## Films that contain oxygen: calculated mean nearest-neighbour distance and surface energy

Calculations with UPET at the PET-OMat-S level yielded the mean nearest-neighbour distance and surface energy reported below for 6 films that contain oxygen.

```
crystal,crystal structure,film,mean nearest-neighbour distance (Å),surface energy (J/m²)
LaAlO3(11-20),R-3c,8.0 Å,1.9757,1.14
KGdO2(11-20),R-3m,5.2 Å,2.3765,1.06
ZrTiO4(001),P2/c,5.1 Å,1.9073,0.96
ZnCdO2(11-20),R3m,5.1 Å,1.9748,0.70
LiMnAsO4(100),I-4,5.0 Å,1.7852,0.54
Li2CO3(001),C2/c,8.7 Å,1.4917,0.17
```

The mean nearest-neighbour distance and the surface energy tend to increase together, so that crystals whose mean nearest-neighbour distance is larger mostly show a higher surface energy. For KGdO2(11-20) and LaAlO3(11-20) the tendency does not hold. With 2.3765 Å, the mean nearest-neighbour distance of KGdO2(11-20) is larger than the 1.9757 Å of LaAlO3(11-20), yet its surface energy, 1.06 J/m², is lower than 1.14 J/m². The mean nearest-neighbour distance of LaAlO3(11-20) (1.9757 Å) is close to that of ZnCdO2(11-20) (1.9748 Å), yet the two differ markedly in surface energy, with 1.14 J/m² against 0.70 J/m². The mean nearest-neighbour distance ranges from 1.4917 Å for Li2CO3(001) to 2.3765 Å for KGdO2(11-20).